## Table of effective electron mass and band gap for crystals that contain sulfur

This entry records effective electron mass and band gap of 7 crystals that contain sulfur. The values were calculated with PBE, using VASP 6.6.1. Relaxation of the structures had been done with r2SCAN, ahead of the calculations listed here. The mean atomic mass needed no calculation beyond the formula.

| crystal | electron mass (mₑ) | band gap (eV) | mean atomic mass (u) |
|---|---|---|---|
| Hf2Sn2SeS7 (Cm) | 0.203 | 0.30 | 74.8 |
| CsInMoS4 (F-43m) | 0.956 | 1.00 | 67.4 |
| CsAgMoS4 (F-43m) | 1.512 | 1.85 | 66.4 |
| ZnAg2SnS4 (Pmn2_1) | 0.110 | 0.44 | 66.0 |
| CsCuMoS4 (F-43m) | 1.154 | 1.56 | 60.1 |
| CsLiMoS4 (F-43m) | 2.975 | 1.59 | 52.0 |
| Li5PS4Cl2 (Amm2) | 1.262 | 2.80 | 22.1 |

A tendency showed between band gap and effective electron mass: the two mostly rose together. Li5PS4Cl2 and CsLiMoS4 did not fit the tendency. Li5PS4Cl2 had the larger band gap, 2.80 eV against 1.59 eV, and still the smaller effective electron mass, 1.262 mₑ against 2.975 mₑ.